We ran PBEsol calculations in Quantum ESPRESSO 7.5 on 10 zinc vacancies, and what you see in the table are the resulting maximum shift of a host atom, defect formation energy and outward shift of the neighbours.

| crystal | crystal structure | defect | max. shift of a host atom (Å) | defect formation energy (eV) | mean outward shift of neighbours (Å) |
|---|---|---|---|---|---|
| ZnPbO2 | P4/nmm | Zn vacancy, cell of 31 atoms | 0.223 | 2.898 | 0.133 |
| ZnAu | NiAs type | Zn vacancy, cell of 31 atoms | 0.053 | 0.689 | -0.053 |
| ZnCdO2 | R3m | Zn vacancy, cell of 27 atoms | 0.435 | 5.359 | 0.386 |
| HfZn2 | cubic Laves | Zn vacancy, cell of 23 atoms | 0.078 | 1.838 | -0.074 |
| Ti3Zn3N | Fd-3m | Zn vacancy (6-fold site), cell of 27 atoms | 0.140 | 1.702 | -0.137 |
| ZrZn2 | cubic Laves | Zn vacancy, cell of 23 atoms | 0.064 | 1.890 | -0.062 |
| MgZn3O4 | Pm-3m | Zn vacancy, cell of 31 atoms | 0.146 | 3.784 | 0.143 |
| ZnSnN2 | R3m | Zn vacancy, cell of 27 atoms | 0.220 | 4.505 | 0.177 |
| Zn3CdO4 | P3m1 | Zn vacancy (site 1 of 3), cell of 31 atoms | 0.173 | 5.480 | 0.159 |
| Mg3ZnO4 | Pm-3m | Zn vacancy, cell of 31 atoms | 0.143 | 3.890 | 0.143 |

Now compare maximum shift of a host atom with defect formation energy: crystals with a larger maximum shift of a host atom mostly have a higher defect formation energy too. Not every crystal fits, though. The Zn vacancy in ZnPbO2 has a maximum shift of a host atom of 0.223 Å against 0.173 Å for the Zn vacancy in Zn3CdO4, but its defect formation energy, at 2.898 eV, is lower than the 5.480 eV of the Zn vacancy in Zn3CdO4. Here every defect is neutral, and the pure elements serve as the source and sink for the exchanged atoms.